For 8 crystals of space group R-3c, the minimum direct gap and mean nearest-neighbour distance were calculated with LDA using Quantum ESPRESSO 7.5, and the results are collected in the table below.

```json
[
  {"crystal": "Ba3W2O9", "minimum direct gap (eV)": 3.46, "mean nearest-neighbour distance (Å)": 2.0732},
  {"crystal": "W2Pb3O9", "minimum direct gap (eV)": 2.91, "mean nearest-neighbour distance (Å)": 2.0289},
  {"crystal": "Ca3W2O9", "minimum direct gap (eV)": 3.24, "mean nearest-neighbour distance (Å)": 2.0055},
  {"crystal": "Al2O3", "minimum direct gap (eV)": 6.34, "mean nearest-neighbour distance (Å)": 1.8486},
  {"crystal": "InBO3", "minimum direct gap (eV)": 3.62, "mean nearest-neighbour distance (Å)": 1.5266},
  {"crystal": "GaBO3", "minimum direct gap (eV)": 4.54, "mean nearest-neighbour distance (Å)": 1.4932},
  {"crystal": "AlBO3", "minimum direct gap (eV)": 5.91, "mean nearest-neighbour distance (Å)": 1.4813},
  {"crystal": "MgCO3", "minimum direct gap (eV)": 5.63, "mean nearest-neighbour distance (Å)": 1.4398}
]
```

Taken as a whole, the table suggests that a smaller minimum direct gap usually accompanies a larger mean nearest-neighbour distance. One departure from the trend involves Al2O3 and GaBO3. The mean nearest-neighbour distance is 1.8486 Å for Al2O3 and 1.4932 Å for GaBO3, whereas the minimum direct gap is 6.34 eV and 4.54 eV respectively, so the minimum direct gap of Al2O3 is larger despite its larger mean nearest-neighbour distance. The mean nearest-neighbour distance increases steadily through the series AlBO3 1.4813 Å, GaBO3 1.4932 Å, InBO3 1.5266 Å, which differs only in one element taken from successive rows of the same group. Of the crystals listed, Ba3W2O9 has the largest mean nearest-neighbour distance, at 2.0732 Å, and MgCO3 the smallest mean nearest-neighbour distance, at 1.4398 Å.